Mean nearest-neighbour distance and surface energy across films with (111) faces

We calculated the mean nearest-neighbour distance and surface energy of 12 films with (111) faces. The method was PET-OMat-S, and the runs were done in UPET.

| crystal | crystal structure | film | mean nearest-neighbour distance (Å) | surface energy (J/m²) |
|---|---|---|---|---|
| La3Sn(111) | Cu3Au type | 5.8 Å | 3.34 | 0.619 |
| Cu3Pt(111) | Cu3Au type | 8.5 Å | 2.59 | 1.467 |
| TiCo3(111) | Cu3Au type | 8.2 Å | 2.49 | 2.248 |
| InNi3(111) | Cu3Au type | 6.5 Å | 2.55 | 1.309 |
| Ag2Ru(111) | antifluorite | 7.2 Å | 2.63 | 0.769 |
| AlCu3(111) | Cu3Au type | 4.3 Å | 2.59 | 1.301 |
| YB6(111) | Pm-3m | 9.3 Å | 1.80 | 1.430 |
| Ba(111) | fcc | 3.6 Å | 4.52 | 0.302 |
| FePd3(111) | Cu3Au type | 8.8 Å | 2.65 | 1.435 |
| ScAl3(111) | Cu3Au type | 7.1 Å | 2.87 | 1.147 |
| Ni3Pt(111) | Cu3Au type | 4.2 Å | 2.49 | 1.814 |
| Rb2TiCl6(111) | Fm-3m | 17.7 Å | 2.63 | 0.045 |

Put the mean nearest-neighbour distance next to the surface energy. Where the mean nearest-neighbour distance is larger, the surface energy is mostly lower. FePd3(111) and AlCu3(111) break the pattern. The mean nearest-neighbour distance of FePd3(111) is larger: 2.65 Å against 2.59 Å. But its surface energy is higher: 1.435 J/m² against 1.301 J/m². In the table, Ba(111) has the largest mean nearest-neighbour distance. That value is 4.52 Å. At the other end sits YB6(111), with 1.80 Å. FePd3(111) and Rb2TiCl6(111) almost match in mean nearest-neighbour distance: 2.65 Å against 2.63 Å. In surface energy they differ clearly: 1.435 J/m² against 0.045 J/m².